Each row of the table is one of 16 films that contain silicon, and the columns give the mean nearest-neighbour distance and surface energy. All values come from calculations with CHGNet 0.3.0, run in the chgnet package.

| crystal | crystal structure | film | mean nearest-neighbour distance (Å) | surface energy (J/m²) |
|---|---|---|---|---|
| PtSi(010) | Pnma | 5.5 Å | 2.4094 | 0.797 |
| Rb2SiI5Br(100) | I4mm | 11.8 Å | 2.8811 | 0.026 |
| SiGeO4(110) | I4_1md | 4.4 Å | 1.7512 | 0.641 |
| SnSiO4(100) | Pmn2_1 | 5.9 Å | 1.7737 | 0.427 |
| TiCoSi(10-10) | P-62m | 10.3 Å | 2.3932 | 1.738 |
| Fe2Si(10-10) | P-3m1 | 6.8 Å | 2.3323 | 1.314 |
| Si2GeC(11-20) | R3m | 10.0 Å | 1.9924 | 0.572 |
| NiPtSi2(100) | Pmn2_1 | 5.3 Å | 2.3152 | 0.954 |
| ZrCuSi2(100) | P4/nmm | 5.5 Å | 2.4656 | 1.396 |
| CrSi2(0001) | P6_222 | 10.5 Å | 2.4297 | 0.544 |
| Mn2SiGe(100) | P2_1 | 13.8 Å | 2.3821 | 0.815 |
| Si3C(11-20) | P3m1 | 6.7 Å | 1.9806 | 0.730 |
| Si4GeC3(010) | Cm | 4.8 Å | 1.9168 | 1.296 |
| BaPtSi(001) | P2_13 | 13.3 Å | 2.6460 | 0.476 |
| CoNiIrSi6(100) | Imm2 | 5.7 Å | 2.2947 | 0.877 |
| SiGe6C(11-20) | P3m1 | 5.8 Å | 2.2298 | 0.289 |

Of all crystals in the table, TiCoSi(10-10) has the highest surface energy (1.738 J/m²) and Rb2SiI5Br(100) the lowest (0.026 J/m²). The mean nearest-neighbour distance does not follow the surface energy in any clear way here.